# Point defects in crystals that contain boron compared by distance to the site's neighbours and density of states near the Fermi level

The following table gives distance to the site's neighbours and density of states near the Fermi level for each of 12 point defects in crystals that contain boron, as calculated at the PBEsol level in VASP.

| crystal | crystal structure | defect | mean distance to neighbours (Å) | DOS within 0.4 eV of the Fermi level (states/eV per atom) |
|---|---|---|---|---|
| BAsC2 | Pmm2 | 12.5% O, +1% biaxial strain in the (100) plane | 2.07 | 0.011 |
| KB6 | Pm-3m | S-doped, cell of 28 atoms | 1.95 | 0.116 |
| B5As2N3 | R3m | 25% Sn | 2.70 | 0.118 |
| HfB2 | P6/mmm | C-doped, cell of 24 atoms | 1.77 | 0.135 |
| YB6 | Pm-3m | 8.33% C | 1.65 | 0.168 |
| AlMoB | Cmcm | Pb-doped, cell of 30 atoms | 2.55 | 0.253 |
| CrB4 | Pnnm | 6.25% S | 1.97 | 0.270 |
| V3B2 | P4/mbm | Ta-doped, cell of 30 atoms | 2.32 | 0.398 |
| LaNiBN | P4/nmm | 25% S | 1.92 | 0.415 |
| W2B | I4/mcm | 12.5% C | 2.38 | 0.550 |
| Ni2B | I4/mcm | 25% Co | 2.44 | 0.780 |
| FeCo2B | Pnma | 25% Mn | 2.12 | 0.943 |

The largest distance to the site's neighbours in the table belongs to B5As2N3 with 25% Sn, at 2.70 Å, and the smallest to YB6 with 8.33% C, at 1.65 Å. For these crystals, knowing the distance to the site's neighbours says little about the density of states near the Fermi level.